Calculated values: change in volume per atom and distance to the site's neighbours of point defects in crystals that contain nitrogen

We calculated the change in volume per atom and distance to the site's neighbours of 13 point defects in crystals that contain nitrogen with PET-OMat-S in UPET. The table collects the results.

```
crystal    crystal structure                                             defect  change in volume (%)  mean distance to neighbours (Å)
Sc3InN4               I4/mmm                                            6.25% C                  0.74                           2.2860
Si2GeN4                   Cc                         Al-doped, cell of 28 atoms                  0.25                           1.8608
InN                 wurtzite                                           12.5% Cd                  0.84                           2.2578
AlIn3AsN3                 Pm  16.7% Sn, +2.4% biaxial strain in the (100) plane                  0.87                           2.1858
AlGaB2N4                 R3m                         Cd-doped, cell of 32 atoms                  2.44                           2.0840
AlN                 wurtzite                          O-doped, cell of 36 atoms                 −0.39                           1.9720
B5PN4                    R3m                                              25% C                  3.06                           1.6384
TaNb4N5                 Amm2                                              10% C                  0.47                           2.2455
ZnGeN2                  P3m1                                             25% Al                  0.26                           1.9191
Ti2InN              P6_3/mmc                                             25% Zn                 −2.36                           2.9581
Sc2AlInN4              I-4m2                         Cd-doped, cell of 32 atoms                  1.25                           2.3996
Zr2HfN3                P-3m1                                             25% Nb                 −1.56                           2.2809
ZrAlN2                 P-3m1                                              25% C                  4.12                           2.2173
```

In the table, the largest distance to the site's neighbours belongs to Ti2InN with 25% Zn (2.9581 Å) and the smallest distance to the site's neighbours to B5PN4 with 25% C (1.6384 Å). For these crystals, change in volume per atom and distance to the site's neighbours are not clearly related. Averaged over the 5 crystals that contain indium, the distance to the site's neighbours is 2.4175 Å. The remaining crystals average 2.0272 Å.